All of the numbers in the following table come from calculations with PBE, run in VASP. They give the density, net spin moment per atom and mean nearest-neighbour distance of 9 crystals that contain iron.

```
crystal,structure,density (g/cm³),net moment per atom (μB),mean nearest-neighbour distance (Å)
CaFeCoBi2,I-4m2,8.25,0.893,2.831
Fe2Ni5Cu,Pmmm,8.63,1.114,2.493
FeCo2Ni,C2/m,8.69,1.632,2.488
VFeNiSi,I-4m2,6.99,0.000,2.464
Fe9Co7,Pm-3m,8.26,2.296,2.462
Fe4Co,Fmmm,8.17,2.291,2.454
K2NaFeF6,Fm-3m,2.97,0.500,2.200
Ta2Fe4O9,P-3c1,7.18,1.067,1.996
AlGaFeF9,P3m1,3.29,0.417,1.865
```

Reading down the column, we find that the net spin moment per atom is largest for Fe9Co7, at 2.296 μB, and smallest for VFeNiSi, at 0.000 μB. The density and the net spin moment per atom generally go up together here: where the density is higher, the net spin moment per atom is usually larger too. An exception can be found in Fe2Ni5Cu and Fe4Co. With 8.63 g/cm³, Fe2Ni5Cu has a higher density than Fe4Co with 8.17 g/cm³, yet its net spin moment per atom (1.114 μB) is smaller than the net spin moment per atom of Fe4Co (2.291 μB). Likewise, FeCo2Ni and Fe9Co7 do not follow the pattern. With 8.69 g/cm³, FeCo2Ni has the higher density, compared with 8.26 g/cm³ for Fe9Co7, and yet the net spin moment per atom of FeCo2Ni, which is 1.632 μB, is smaller than that of Fe9Co7, which is 2.296 μB. If we separate the crystals that contain cobalt from the others, we find a mean net spin moment per atom of 1.778 μB for these 4 and 0.620 μB for the remaining ones.